The net spin moment per atom, density and volume per atom in this table belong to 12 crystals that contain nickel and result from calculations with PBEsol in GPAW.

| crystal | net moment per atom (μB) | density (g/cm³) | volume per atom (Å³) |
|---|---|---|---|
| NiAg (CsCl type) | 0.09 | 10.27 | 13.46 |
| AlNi3 (P-6m2) | 0.11 | 7.49 | 11.25 |
| CaCoNiP2 (I-4m2) | 0.13 | 5.29 | 13.78 |
| Mg2ZnNiF8 (P-1) | 0.17 | 4.03 | 11.15 |
| AlGaNi6 (P4/mmm) | 0.18 | 8.47 | 11.00 |
| CoNiRu2 (Cm) | 0.30 | 11.14 | 11.91 |
| NiIr3 (Cu3Au type) | 0.36 | 19.80 | 13.32 |
| K2NiO2 (I4/mmm) | 0.40 | 2.91 | 19.30 |
| Rb2NiO2 (I4/mmm) | 0.40 | 3.93 | 22.10 |
| Mn2NiSi (F-43m) | 0.87 | 7.43 | 10.99 |
| MnGaNi2 (Heusler) | 0.99 | 8.56 | 11.74 |
| FeCo2Ni4Pd (P-4m2) | 1.11 | 9.61 | 11.13 |

FeCo2Ni4Pd has the largest net spin moment per atom in the table, 1.11 μB, and NiAg has the smallest, 0.09 μB. In this table the net spin moment per atom does not follow the volume per atom in any clear way. Compare AlGaNi6 with Mn2NiSi. Their volumes per atom almost match, at 11.00 Å³ and 10.99 Å³, while their net spin moments per atom differ clearly, at 0.18 μB and 0.87 μB.